For 12 crystals of four elements, the minimum optical phonon frequency, transverse speed of sound and formation energy were calculated with SevenNet-l3i5, using SevenNet, and are collected in the table that follows. The mean atomic mass in the table is not a result of the calculations. It follows directly from the chemical formula.

```
crystal	mean atomic mass (u)	min. optical phonon at Γ (cm⁻¹)	transverse speed of sound (km/s)	formation energy (eV/atom)
Mg4HfSnO8 (P2/m)	37	71.9	3.6	-2.606
NdCoNi2B4 (Pm)	45	111.8	3.2	-0.260
LaScTa2O8 (P2)	56	71.3	2.6	-3.180
Cd2ClOF (Cmme)	59	-29.3	1.3	-1.364
NbCrWN3 (R32)	62	-118.8	2.9	-0.455
Ba2TaGaO6 (Fm-3m)	62	121.8	3.2	-2.710
Zr2HfMoN4 (Pmm2)	64	45.6	3.1	-1.342
Al3NiPtRh (P4mm)	73	55.7	1.8	-0.915
HfWMo2N4 (C2/m)	76	37.2	2.9	-0.632
In3AsPN (P3m1)	77	30.2	2.2	0.019
Cs2HfI3Br3 (R3m)	118	15.1	0.9	-1.591
Cu4Au3PdSn4 (Amm2)	119	27.0	1.3	-0.145
```

On the whole, crystals with a higher minimum optical phonon frequency also have a higher transverse speed of sound. One exception is Al3NiPtRh. Its minimum optical phonon frequency of 55.7 cm⁻¹ exceeds the -118.8 cm⁻¹ of NbCrWN3, while its transverse speed of sound, at 1.8 km/s, is lower than that of NbCrWN3, at 2.9 km/s. Among these crystals, Mg4HfSnO8 has the highest transverse speed of sound and Cs2HfI3Br3 the lowest. Where the table lists a negative phonon frequency, the frequency is in fact imaginary. We conclude that the structure, as given, is not stable.